## Computed outward shift of the neighbours and maximum atomic spin moment for titanium vacancies in crystals that contain oxygen

The table lists outward shift of the neighbours and maximum atomic spin moment for 11 titanium vacancies in crystals that contain oxygen. All values were calculated with r2SCAN in the unnamed plane-wave code.

```
crystal     crystal structure                                                                  defect  mean outward shift of neighbours (Å)  max. spin moment of an atom (μB)
Sr2HfTiO6                I4/m                                            Ti vacancy, cell of 39 atoms                                 0.084                             0.470
Sr2TiO4                  Immm  Ti vacancy, −0.75% biaxial strain in the (100) plane, cell of 34 atoms                                 0.114                             0.804
Ba2TiPbO6                P4mm                                            Ti vacancy, cell of 39 atoms                                 0.127                             0.940
Ti3WO8                   Cmmm                              Ti vacancy (site 1 of 2), cell of 23 atoms                                 0.151                             0.000
ZrHf2TiO8                 I-4                                            Ti vacancy, cell of 47 atoms                                 0.163                             0.751
Y2Ti2O7                 Fd-3m                                            Ti vacancy, cell of 43 atoms                                 0.178                             0.861
TiO2                 P4_2/mnm                                            Ti vacancy, cell of 47 atoms                                 0.185                             1.030
ZrTi2Pb3O9               Pmm2                                            Ti vacancy, cell of 29 atoms                                 0.189                             0.881
Ti3PbO8                  Cmmm                              Ti vacancy (site 1 of 2), cell of 23 atoms                                 0.230                             0.766
La2Ti2O7                Fd-3m                                            Ti vacancy, cell of 43 atoms                                 0.264                             0.636
HfTi3O8                  Immm                              Ti vacancy (site 1 of 2), cell of 35 atoms                                 0.304                             0.298
```

In this table, the maximum atomic spin moment does not clearly track the outward shift of the neighbours. Of these crystals, the Ti vacancy in HfTi3O8 has the largest outward shift of the neighbours, at 0.304 Å. The Ti vacancy in Sr2HfTiO6 has the smallest outward shift of the neighbours, at 0.084 Å.